**Crystals of space group P-3m1: band gap and mean nearest-neighbour distance**

Using PW91 in GPAW 26.7.0, the band gap and mean nearest-neighbour distance were calculated for 9 crystals of space group P-3m1, and these values make up the table below.

| crystal | band gap (eV) | mean nearest-neighbour distance (Å) |
|---|---|---|
| Zr2CN | 0.00 | 2.3195 |
| Al3Pt2 | 0.00 | 2.5323 |
| CdPb2Se3 | 0.48 | 2.9867 |
| Al3Co2Rh | 0.00 | 2.4823 |
| TiMoN2 | 0.00 | 2.1473 |
| AlGaCu2O4 | 1.15 | 1.9055 |
| In3Pt2 | 0.00 | 2.7572 |
| Ga3Pt2 | 0.00 | 2.5591 |
| CsLi3S2 | 2.69 | 2.5200 |

The two ends of the range of mean nearest-neighbour distance are CdPb2Se3, with the largest mean nearest-neighbour distance of 2.9867 Å, and AlGaCu2O4, with the smallest mean nearest-neighbour distance of 1.9055 Å. Knowing the band gap of a crystal in this table does not give a clear indication of its mean nearest-neighbour distance.